We calculated the maximum zone-centre phonon frequency without LO shift, mean nearest-neighbour distance, minimum optical phonon frequency and density of 19 crystals that contain copper with r2SCAN, using the unnamed plane-wave code, and collected the results in the table below.

| crystal | max. phonon at Γ, no LO shift (cm⁻¹) | mean nearest-neighbour distance (Å) | min. optical phonon at Γ (cm⁻¹) | density (g/cm³) |
|---|---|---|---|---|
| NaCuH2S2 (C2) | 2563 | 1.7266 | 83.2 | 2.2 |
| GaIn2Cu3O6 (C2/m) | 690 | 1.9065 | 61.0 | 6.4 |
| HfCuN2 (I4_1/amd) | 645 | 2.1279 | 97.0 | 9.8 |
| Tl2CuAuO2 (C2/m) | 622 | 2.0911 | 43.9 | 8.9 |
| InCu3O2 (R-3m) | 621 | 1.9434 | 62.0 | 5.9 |
| CuP2 (P2_1/c) | 492 | 2.2138 | 88.5 | 4.3 |
| MgCu2SiSe2S2 (Fmm2) | 467 | 2.2628 | 67.4 | 4.1 |
| Al2Cu2SeS3 (C2) | 437 | 2.2898 | 75.2 | 3.9 |
| CuGeAsS (R3m) | 379 | 2.2830 | 66.3 | 5.0 |
| ZnCuAgGeS4 (I-4) | 366 | 2.3036 | 57.8 | 4.6 |
| CuS (P4_2/mmc) | 344 | 2.2864 | 129.7 | 4.4 |
| CuS (P6_3mc) | 328 | 2.2352 | 25.4 | 4.6 |
| AlNiCu2 (F-43m) | 319 | 2.4737 | 177.5 | 7.6 |
| TiCu (P4/nmm) | 313 | 2.5807 | 180.5 | 6.6 |
| CuAgCl2 (P3m1) | 260 | 2.3527 | 16.9 | 4.5 |
| Cu2AgIr (P4/mmm) | 240 | 2.6029 | 29.3 | 13.2 |
| CuAgRhIr (P3m1) | 236 | 2.6552 | 54.1 | 13.6 |
| Cu3Sn (Pmmn) | 220 | 2.6093 | 93.0 | 9.2 |
| CuI (wurtzite) | 145 | 2.6040 | 36.6 | 5.8 |

In this table there is no clear relation between the maximum zone-centre phonon frequency without LO shift and the minimum optical phonon frequency. The mean minimum optical phonon frequency is 39.5 cm⁻¹ for the group of 4 crystals that contain silver, against 85.8 cm⁻¹ outside that group.